We calculate the band gaps of 9 crystals that contain indium with HSE06, using the unnamed plane-wave code, and collect the results in the table below. All calculations use geometries relaxed beforehand with PBEsol. The mean atomic mass is not a result of the calculations. It follows directly from the formula.

| crystal | band gap (eV) | mean atomic mass (u) |
|---|---|---|
| NbInPb2O6 (Amm2) | 4.0 | 71.81 |
| Cs2InBiBr6 (Fm-3m) | 0.7 | 106.90 |
| In3Ag5O4 (C2/m) | 0.0 | 78.98 |
| NaInRe2O8 (I-4) | 2.3 | 53.19 |
| GaIn6P7 (R3m) | 1.3 | 69.68 |
| Al2GaInSbAs3 (Cm) | 0.9 | 73.13 |
| In3Au12Sb (Fmm2) | 0.0 | 176.87 |
| YAl2InN4 (P-42m) | 2.5 | 39.21 |
| Al3GaIn2N6 (Cm) | 2.8 | 38.70 |

NbInPb2O6 and Al2GaInSbAs3 have nearly the same mean atomic mass (71.81 u and 73.13 u) but clearly different band gaps: 4.0 eV and 0.9 eV. You can see a tendency for the band gap to be smaller where the mean atomic mass is higher. NbInPb2O6 and NaInRe2O8 go against the tendency. The mean atomic mass of NbInPb2O6 is higher (71.81 u, compared with 53.19 u), and still its band gap is larger: 4.0 eV compared with 2.3 eV.